This table holds calculated densities of states near the Fermi level for 8 crystals that contain selenium. The method was LDA, and the program GPAW 26.7.0. The crystal structures had been relaxed beforehand with a different method, r2SCAN+D3(BJ). The column for mean atomic mass is obtained from the formula of each crystal and not from the calculations.

| crystal | structure | mean atomic mass (u) | DOS within 0.2 eV of the Fermi level (states/eV per atom) |
|---|---|---|---|
| NbAlTe2Se2 | P-6m2 | 88.8 | 1.125 |
| NbMoTeSe3 | P3m1 | 92.2 | 0.610 |
| NbMoSe4 | Cm | 84.1 | 0.595 |
| HfTaSe2S2 | P2/m | 96.9 | 0.354 |
| ZrHfTe2Se2 | P-3m1 | 113.8 | 0.256 |
| HfSnSe2S2 | P2/m | 86.5 | 0.215 |
| Zr2TiSe6 | C2/m | 78.2 | 0.169 |
| PtSnSe3S | P3m1 | 97.1 | 0.098 |

- The density of states near the Fermi level ranges from 0.098 states/eV per atom for PtSnSe3S to 1.125 states/eV per atom for NbAlTe2Se2.
- In this table the density of states near the Fermi level and the mean atomic mass show no clear relation.
- The mean density of states near the Fermi level is 0.777 states/eV per atom among the 3 crystals that contain niobium and 0.218 states/eV per atom among the remainder.